This entry covers 6 crystals that contain oxygen. Their effective hole mass and band gap come from TASK calculations run in GPAW. The crystal structures were relaxed with PBEsol before these calculations.

| crystal | hole mass (mₑ) | band gap (eV) |
|---|---|---|
| ZrHfPb2O6 (P4mm) | 0.65 | 3.58 |
| AlGaO3 (R3m) | 0.89 | 4.71 |
| BeO (wurtzite) | 1.08 | 9.89 |
| Li8TiO6 (R-3) | 1.38 | 4.31 |
| Na3ClO (Pm-3m) | 3.21 | 4.71 |
| Sc3BiO6 (R3) | 4.88 | 4.10 |

The effective hole mass ranges from 0.65 mₑ for ZrHfPb2O6 up to 4.88 mₑ for Sc3BiO6. In this table, the effective hole mass and the band gap show no clear relation.